Films that contain arsenic: mean nearest-neighbour distance and surface energy

What follows is a table of 8 films that contain arsenic. For each, the mean nearest-neighbour distance and surface energy come from calculations with PET-MAD-S 1.6, carried out in UPET.

| crystal | crystal structure | film | mean nearest-neighbour distance (Å) | surface energy (J/m²) |
|---|---|---|---|---|
| LaAs2(001) | P2_1/c | 15.2 Å | 2.665 | 1.0 |
| SrAg4As2(10-11) | R-3m | 3.9 Å | 2.611 | 0.8 |
| LaZnAgAs2(11-20) | P3m1 | 8.6 Å | 2.611 | 0.8 |
| CaCd2As2(11-20) | P-3m1 | 4.5 Å | 2.693 | 0.7 |
| Ga2AsN(010) | Cm | 10.7 Å | 2.049 | 0.6 |
| GaInSbAs(11-20) | R3m | 8.8 Å | 2.536 | 0.5 |
| Ga2InAs3(11-20) | P3m1 | 4.1 Å | 2.441 | 0.5 |
| InBAs2(11-20) | R3m | 3.8 Å | 2.146 | 0.2 |

The largest mean nearest-neighbour distance belongs to CaCd2As2(11-20) (2.693 Å), while Ga2AsN(010) has the smallest (2.049 Å). The surface energy and the mean nearest-neighbour distance are broadly linked, in that crystals with a higher surface energy mostly show a larger mean nearest-neighbour distance. The tendency does not hold everywhere. Compared with CaCd2As2(11-20), SrAg4As2(10-11) has a higher surface energy (0.8 J/m² against 0.7 J/m²) but a smaller mean nearest-neighbour distance (2.611 Å against 2.693 Å).